# Values of density of states near the Fermi level and Fermi velocity in crystals of three elements

The table lists the density of states near the Fermi level and Fermi velocity of 9 crystals of three elements. All values come from calculations with PBE+SOC in GPAW 26.7.0. Before these calculations, a relaxation with PBEsol fixed the crystal structures.

| crystal | DOS within 0.2 eV of the Fermi level (states/eV per atom) | mean Fermi velocity (×10⁵ m/s) |
|---|---|---|
| TaGe2Sb (R3m) | 0.51 | 3.594 |
| ZnSnSe2 (R-3m) | 0.15 | 6.088 |
| VGe2Sb (R3m) | 0.74 | 2.484 |
| TaNbC2 (P-6m2) | 0.43 | 6.044 |
| NbGe2Sb (R3m) | 0.55 | 3.375 |
| CuAuSb2 (P-3m1) | 0.43 | 7.394 |
| Ga2AsP (R-3m) | 0.45 | 8.171 |
| TaWMo2 (Heusler) | 0.47 | 6.856 |
| NbMoAs2 (P-6m2) | 0.72 | 3.745 |

- Of all entries, VGe2Sb has the highest density of states near the Fermi level (0.74 states/eV per atom) and ZnSnSe2 the lowest density of states near the Fermi level (0.15 states/eV per atom).
- As a rule, the Fermi velocity is lower where the density of states near the Fermi level is higher, with some exceptions.
- Compared with ZnSnSe2, Ga2AsP has a higher density of states near the Fermi level (0.45 states/eV per atom against 0.15 states/eV per atom) and still a Fermi velocity that is higher (8.171 ×10⁵ m/s against 6.088 ×10⁵ m/s).
- The density of states near the Fermi level drops steadily along VGe2Sb 0.74 states/eV per atom, NbGe2Sb 0.55 states/eV per atom, TaGe2Sb 0.51 states/eV per atom, where a single element descends its group.
- The mean density of states near the Fermi level is 0.60 states/eV per atom for the 3 crystals that contain germanium and 0.44 states/eV per atom for all other entries.